Here we look at 12 point defects in crystals that contain platinum. Their defect formation energy, density of states near the Fermi level and outward shift of the neighbours, as listed below, are results of calculations with PBEsol, performed in the unnamed code.

```
crystal      crystal structure                                                                       defect  defect formation energy (eV)  DOS within 0.4 eV of the Fermi level (states/eV per atom)  mean outward shift of neighbours (Å)
ThPt2              cubic Laves                                                 Pt vacancy, cell of 23 atoms                          2.78                                                       0.80                                -0.087
Ti4Ni3PtSi4                 Pm                                   Si vacancy (site 1 of 4), cell of 23 atoms                          4.07                                                       0.68                                -0.071
PtIrSiGe                Pmc2_1                                                 Pt vacancy, cell of 31 atoms                          2.31                                                       0.22                                -0.053
Pt2Si                     P31m                                   Si vacancy (site 2 of 2), cell of 26 atoms                          3.01                                                       0.41                                -0.047
Al5Co4Pt                P4/mmm                                   Co vacancy (site 2 of 2), cell of 39 atoms                          1.40                                                       0.44                                -0.043
CoNiPtSi3                  R3m                                                 Pt vacancy, cell of 23 atoms                          1.95                                                       0.52                                -0.025
Fe2Ni3Pt3                 Pmm2                                   Fe vacancy (site 2 of 2), cell of 31 atoms                          1.49                                                       0.90                                -0.008
NiPtMo                    Imm2                                          Mo-on-Ni antisite, cell of 27 atoms                          1.10                                                       0.72                                 0.016
Pt2SiGe                 P2_1/m                            Si-on-Pt antisite (site 2 of 2), cell of 32 atoms                          2.54                                                       0.29                                 0.020
PdPtW                     Imm2  Pd-on-W antisite, −1.2% biaxial strain in the (001) plane, cell of 27 atoms                          0.68                                                       0.62                                 0.021
Cu4Pt                     Immm                  Pt-on-Cu antisite (next to 8 Cu and 4 Pt), cell of 35 atoms                          0.30                                                       0.40                                 0.039
Zr2PtIr3Si4              P-4m2                            Zr-on-Ir antisite (4-fold site), cell of 40 atoms                          1.36                                                       0.37                                 0.206
```

The outward shift of the neighbours ranges from -0.087 Å for the Pt vacancy in ThPt2 to 0.206 Å for the Zr-on-Ir antisite in Zr2PtIr3Si4. Broadly speaking, the outward shift of the neighbours decreases as the defect formation energy increases in this set, so that a higher defect formation energy generally means a smaller outward shift of the neighbours. The trend does not hold for the Si-on-Pt antisite in Pt2SiGe and the Co vacancy in Al5Co4Pt. Although the defect formation energy of the Si-on-Pt antisite in Pt2SiGe is higher (2.54 eV compared with 1.40 eV), its outward shift of the neighbours of 0.020 Å is larger than the -0.043 Å of the Co vacancy in Al5Co4Pt. All defects in this section are neutral. Their energies are given for atoms exchanged with the pure elements.